# Tungsten-doped crystals compared by maximum atomic spin moment and substitution energy

The table below lists the maximum atomic spin moment and substitution energy of 14 tungsten-doped crystals. All values were calculated with r2SCAN in VASP.

```
crystal    crystal structure                     defect  max. spin moment of an atom (μB)  substitution energy (eV)
MgSe             zinc blende  W-doped, cell of 54 atoms                             2.622                       6.4
PbTe               rock salt  W-doped, cell of 32 atoms                             2.464                       4.1
Ba2TaBiO6                R-3  W-doped, cell of 40 atoms                             0.697                       3.8
InCuSe2                I-42d  W-doped, cell of 40 atoms                             0.773                       3.2
GaP              zinc blende  W-doped, cell of 32 atoms                             0.648                       3.1
CuSbS2                  Pnma  W-doped, cell of 32 atoms                             0.560                       2.5
TaVO5                   Pnma  W-doped, cell of 28 atoms                             0.340                       1.7
Co                       fcc  W-doped, cell of 27 atoms                             1.932                       1.4
HfVO4                 Pmn2_1  W-doped, cell of 24 atoms                             1.665                       0.9
VO2                 P4_2/mnm  W-doped, cell of 24 atoms                             1.451                       0.6
Fe                       bcc  W-doped, cell of 32 atoms                             2.702                       0.6
TaCo2            cubic Laves  W-doped, cell of 24 atoms                             1.548                       0.5
Co3Mo               P6_3/mmc  W-doped, cell of 24 atoms                             0.814                      -0.1
Cs2ReCl6               Fm-3m  W-doped, cell of 36 atoms                             2.483                      -0.4
```

The substitution energy ranges from -0.4 eV for W-doped Cs2ReCl6 to 6.4 eV for W-doped MgSe. We see no clear trend connecting the maximum atomic spin moment to the substitution energy here. All defects considered here are neutral. Their energies refer to exchange of atoms with the pure elements.